**Poisson's ratio, Young's modulus, transverse speed of sound and minimum optical phonon frequency of crystals of space group C2/m that contain oxygen**

The Poisson's ratio, Young's modulus, transverse speed of sound and minimum optical phonon frequency listed here for 13 crystals of space group C2/m that contain oxygen are calculated values. We obtained them with PET-OMat-S in UPET.

```
crystal        Poisson's ratio  Young's modulus (GPa)  transverse speed of sound (km/s)  min. optical phonon at Γ (cm⁻¹)
V3CrO8                    0.29                    266                              4.81                            120.3
Li2AlGaO4                 0.26                    200                              4.38                            206.0
TaFePb2O6                 0.23                    126                              2.32                            -34.0
Li2VMn3O8                 0.29                    140                              3.70                            141.7
InCo2CuO4                 0.31                    170                              3.09                             20.9
WSi3O8                    0.26                    392                              5.07                            171.0
Na2CoPbO4                 0.26                    129                              2.87                            123.6
NaFeS2O8                  0.21                     66                              3.07                             54.5
AlIn2Cu3O6                0.32                    143                              3.03                             75.3
Li2GaInO4                 0.31                    117                              2.92                            143.4
Cr2PbAs2H2O10             0.28                    111                              2.92                             50.9
Hf2TiVO8                  0.29                    264                              3.84                            -78.0
TiV2WO8                   0.30                    237                              3.99                             38.8
```

The highest Young's modulus here is that of WSi3O8, 392 GPa, and the lowest is that of NaFeS2O8, 66 GPa. As a rule, the Young's modulus is higher where the transverse speed of sound is higher. This is a tendency, not a strict law. NaFeS2O8 and Na2CoPbO4 go against this tendency. NaFeS2O8 has the higher transverse speed of sound of the two (3.07 km/s against 2.87 km/s), yet its Young's modulus (66 GPa) is lower than that of Na2CoPbO4 (129 GPa). Of the crystals in the table, 3 contain lead. Their Young's modulus averages 122 GPa, while the other crystals average 200 GPa. The phonon frequencies below follow the usual convention: a negative number denotes an imaginary frequency. Any structure with one is not stable in the form shown. Some of the crystals listed exist only on paper. Calculations like these do not show which of them can be made.